The following table gives the minimum direct gap, ionisation energy and electron affinity for 8 films with (0001) faces. These values come from PW91 calculations carried out in GPAW. The crystal structures had been relaxed with PBE before these calculations.

```
crystal           crystal structure                    film  minimum direct gap (eV)  ionisation energy (eV)  electron affinity (eV)
Y2O3(0001)                     R-3c                   5.1 Å                      2.3                     3.4                    1.49
Al2O3(0001)                    R-3c                   8.8 Å                      4.7                     6.6                    1.90
Si15Sb2N18(0001)                  –  7 Å, Sb at the surface                      1.5                     5.3                    3.79
Si3N4(0001)                  P6_3/m                   7.3 Å                      1.9                     5.8                    3.94
Si15As2N18(0001)                  –  7 Å, As at the surface                      1.3                     5.4                    4.23
Ga2O3(0001)                    R-3c                   9.1 Å                      2.7                     7.0                    4.30
Si15P2N18(0001)                   –   7 Å, P at the surface                      1.7                     5.8                    4.37
SiO2(0001)                   P3_121                   7.4 Å                      3.7                     8.2                    4.52
```

Crystals with a higher ionisation energy tend to have a larger electron affinity as well. Compared with Si15As2N18(0001), Al2O3(0001) has a higher ionisation energy (6.6 eV against 5.4 eV) but a smaller electron affinity (1.90 eV against 4.23 eV), contrary to the trend.